## Calculated outward shift of the neighbours, maximum shift of a host atom and maximum atomic spin moment of point defects in crystals that contain aluminium

The following table gathers calculated values of the outward shift of the neighbours, maximum shift of a host atom and maximum atomic spin moment for 11 point defects in crystals that contain aluminium. All of them come from PBEsol calculations carried out in VASP.

```
crystal    crystal structure                                            defect  mean outward shift of neighbours (Å)  max. shift of a host atom (Å)  max. spin moment of an atom (μB)
TiVAl2O6                 R-3                Al-on-V antisite, cell of 40 atoms                                 -0.09                          0.094                               2.2
AlIn2N3                 P3m1        In vacancy (site 2 of 4), cell of 35 atoms                                  0.14                          0.286                               0.5
AlGaIn6N8               P3m1        In vacancy (site 2 of 2), cell of 31 atoms                                  0.20                          0.275                               0.5
CeAl2            cubic Laves               Ce-on-Al antisite, cell of 24 atoms                                  0.14                          0.153                               0.5
InAlN2                 I-42d                      Al vacancy, cell of 31 atoms                                  0.25                          0.255                               0.4
MgAlInO4                Imma                      In vacancy, cell of 27 atoms                                  0.09                          0.123                               0.3
AlBN2                     Pm                       B vacancy, cell of 31 atoms                                  0.36                          1.130                               0.2
Al4AsP3                   Pm  Al-on-P antisite (site 1 of 3), cell of 32 atoms                                  0.17                          0.228                               0.2
GaAlN2                 P-4m2                       N vacancy, cell of 31 atoms                                 -0.04                          0.101                               0.1
ScAl2InN4               P2/m                      Sc vacancy, cell of 31 atoms                                  0.12                          0.130                               0.1
Al5NiW2               P4/mmm       W vacancy (next to 12 Al), cell of 31 atoms                                  0.05                          0.473                               0.0
```

In this set, no crystal exceeds the B vacancy in AlBN2 in maximum shift of a host atom (1.130 Å), and none falls below the Al-on-V antisite in TiVAl2O6 (0.094 Å). There is a general tendency for the maximum shift of a host atom to be larger where the outward shift of the neighbours is larger. A counterexample is provided by the Al-on-P antisite in Al4AsP3 and the W vacancy in Al5NiW2. With an outward shift of the neighbours of 0.17 Å, the Al-on-P antisite in Al4AsP3 lies above the W vacancy in Al5NiW2 at 0.05 Å, but its maximum shift of a host atom, at 0.228 Å, is smaller than the 0.473 Å found for the W vacancy in Al5NiW2.